## The minimum direct gap, effective hole mass and minimum optical phonon frequency of crystals of space group Fd-3m

The following table gathers calculated minimum direct gap, effective hole mass and minimum optical phonon frequency for 6 crystals of space group Fd-3m. The calculations were performed in the unnamed plane-wave code at the PBEsol level.

```
crystal   minimum direct gap (eV)  hole mass (mₑ)  min. optical phonon at Γ (cm⁻¹)
Sn2As2O7                     2.36            2.94                          −297.51
Sn2Sb2O7                     2.26            2.50                          −207.87
Hf2Sb2O7                     2.16            1.73                          −215.72
Ti2Sb2O7                     1.93            1.50                          −203.93
Lu2Zr2O7                     2.26            1.22                            14.13
La2Ti2O7                     2.90            0.66                           −81.50
```

Of the crystals in the table, Lu2Zr2O7 has the highest minimum optical phonon frequency, at 14.13 cm⁻¹, and Sn2As2O7 the lowest, at −297.51 cm⁻¹. On the whole, crystals with a higher minimum optical phonon frequency have a smaller effective hole mass, though the tendency is not without exceptions. Compare Sn2Sb2O7 with Hf2Sb2O7: the minimum optical phonon frequency is higher for Sn2Sb2O7 (−207.87 cm⁻¹, against −215.72 cm⁻¹), whereas the effective hole mass is larger (2.50 mₑ, against 1.73 mₑ). Consider Sn2Sb2O7 and Ti2Sb2O7. Their minimum optical phonon frequencies are nearly equal, −207.87 cm⁻¹ against −203.93 cm⁻¹, whereas their effective hole masses, 2.50 mₑ against 1.50 mₑ, are not.

A negative figure among the phonon frequencies tabulated here should be understood as an imaginary frequency, from which it follows that the structure is not stable in this form.